## Values of band gaps across crystals that contain arsenic

This table holds the band gaps for 8 crystals that contain arsenic. None of it is measured: the numbers were computed with HSE06@PBE, using GPAW. Keep in mind that the geometries were taken from a rev-vdW-DF2 relaxation done beforehand. Unlike the other columns, the mean atomic mass is simply worked out from the formula.

```
crystal    structure  mean atomic mass (u)  band gap (eV)
LiAsO2          P4mm                    28            2.1
Ag2PbAsI        P3m1                   125            1.0
AsF5            I4/m                    28            5.8
Sn4AsClF4         Cm                    66            1.0
GaAsP2Se6       P2_1                    68            1.2
B8AsN7          Fmm2                    16            2.6
AlB3AsN3        Imm2                    22            1.7
Pb2AsI          Amm2                   154            0.5
```

The band gap ranges from 0.5 eV for Pb2AsI up to 5.8 eV for AsF5. Where the mean atomic mass is higher, the band gap is usually smaller. Take AsF5 (mean atomic mass 28 u, band gap 5.8 eV) and AlB3AsN3 (mean atomic mass 22 u, band gap 1.7 eV). The first has the higher mean atomic mass, but its band gap is larger, which goes against the trend.